The band gap and ionisation energy of films that contain silver

Using the unnamed code at the HISS level, we have calculated the band gap and ionisation energy of 9 films that contain silver, and the table below sets them side by side. The geometries entering these calculations come from a prior relaxation with HSE06.

```
crystal         crystal structure    film  band gap (eV)  ionisation energy (eV)
Ag2SeO4(001)                 Fddd   6.3 Å           4.04                    8.61
AlAgHg2S4(100)              I-42m  11.5 Å           2.71                    7.45
Ag3AsS4(100)               Pmn2_1  15.5 Å           2.69                    6.76
Ag2GeTeS2(100)               Imm2   8.3 Å           2.27                    6.36
AlAgO2(10-10)            P6_3/mmc  12.5 Å           3.22                    6.28
Ag2SiSe3(100)              Cmc2_1  18.0 Å           2.39                    6.26
GaAg2BS4(100)                 I-4   5.5 Å           3.02                    6.21
InAg2BS4(100)                 I-4  13.9 Å           2.78                    6.10
BeAg2SnS4(100)                I-4   8.4 Å           2.75                    6.10
```

The ionisation energy does not appear to follow the band gap in any clear way across this table.